We calculated the surface energy, work function, mean nearest-neighbour distance and density of states near the Fermi level of 16 films that contain titanium with PBEsol in the unnamed code. The results are collected in the table below.

```
crystal           crystal structure    film  surface energy (J/m²)  work function (eV)  mean nearest-neighbour distance (Å)  DOS within 0.2 eV of the Fermi level (states/eV per atom)
HfTi3(100)                     Imm2   4.5 Å                    2.0                3.40                               2.7344                                                       1.75
Ti5AlSb2(101)                I4/mcm   4.6 Å                    1.7                4.01                               2.6810                                                       1.45
Ti2TaBi(110)                 P4/mmm   7.4 Å                    1.4                4.21                               2.7685                                                       1.20
Ti2SiGe(010)                 P2_1/m   3.6 Å                    1.9                4.20                               2.5208                                                       1.00
Ti2Al3Co3(11-20)                R3m   5.5 Å                    1.6                3.95                               2.4404                                                       0.97
HfTiN(010)                     Cmmm  11.2 Å                    2.8                3.62                               2.1139                                                       0.82
TiW7(010)                      Cmmm   8.9 Å                    3.4                4.89                               2.6772                                                       0.82
TiSe(11-20)               NiAs type   6.7 Å                    1.1                3.95                               2.4683                                                       0.76
TiTa2NbO8(010)                 Imm2   6.9 Å                    0.9                3.88                               1.9240                                                       0.55
ZrTiSi2(100)                 Pmn2_1   9.2 Å                    2.1                3.74                               2.4943                                                       0.54
TiNbCN(11-20)                   R3m   4.6 Å                    3.3                3.87                               2.0773                                                       0.47
ZrTiSi2Ge2(100)                  C2   8.7 Å                    1.7                4.07                               2.5707                                                       0.46
TiNb2N3(010)                   Cmcm  15.3 Å                    2.4                3.70                               2.1358                                                       0.41
HfTi2CN2(110)                I4/mmm   8.8 Å                    1.4                3.08                               2.0692                                                       0.30
TiNbC2(110)                  P4/mmm   6.6 Å                    1.7                3.76                               2.1300                                                       0.24
TiAlBi2O6(11-20)                R-3   8.3 Å                    0.8                4.14                               1.9494                                                       0.16
```

In general, the mean nearest-neighbour distance is larger where the density of states near the Fermi level is higher, although there are exceptions. The tendency does not hold for HfTiN(010) and ZrTiSi2Ge2(100). For HfTiN(010), the density of states near the Fermi level is 0.82 states/eV per atom and the mean nearest-neighbour distance is 2.1139 Å. For ZrTiSi2Ge2(100), they are 0.46 states/eV per atom and 2.5707 Å. So HfTiN(010) has the higher density of states near the Fermi level but the smaller mean nearest-neighbour distance. Ti2TaBi(110) has the largest mean nearest-neighbour distance, 2.7685 Å. TiTa2NbO8(010) has the smallest, 1.9240 Å.